## Comparison of crystals of space group P3m1 by maximum zone-centre phonon frequency without LO shift and mean nearest-neighbour distance

Calculated values of maximum zone-centre phonon frequency without LO shift and mean nearest-neighbour distance for 12 crystals of space group P3m1 are collected in the table. All calculations used PET-OMAD-S and were run in UPET 0.3.1.

| crystal | max. phonon at Γ, no LO shift (cm⁻¹) | mean nearest-neighbour distance (Å) |
|---|---|---|
| Pb2SeS | 159.8 | 2.92 |
| CuAgPdBi | 191.1 | 2.70 |
| MgCdTeS | 341.0 | 2.55 |
| Al3Ga5Sb3As5 | 347.1 | 2.50 |
| SiGe7Sn4 | 352.4 | 2.54 |
| MgZn2S3 | 377.0 | 2.34 |
| Al2InSbP2 | 408.2 | 2.47 |
| AlSbAsP | 467.6 | 2.49 |
| MgZn2O3 | 575.5 | 1.97 |
| HfTaWC3 | 689.0 | 2.21 |
| AlB2AsP2 | 725.6 | 2.07 |
| LiBSe2 | 773.1 | 2.10 |

Ordered by mean nearest-neighbour distance, the crystals fall roughly into the reverse order of maximum zone-centre phonon frequency without LO shift. One departure from this trend concerns AlSbAsP and MgZn2S3. Although the mean nearest-neighbour distance of AlSbAsP is larger (2.49 Å versus 2.34 Å), its maximum zone-centre phonon frequency without LO shift is higher (467.6 cm⁻¹ versus 377.0 cm⁻¹). No crystal in the table exceeds Pb2SeS in mean nearest-neighbour distance, at 2.92 Å, and none falls below MgZn2O3, at 1.97 Å.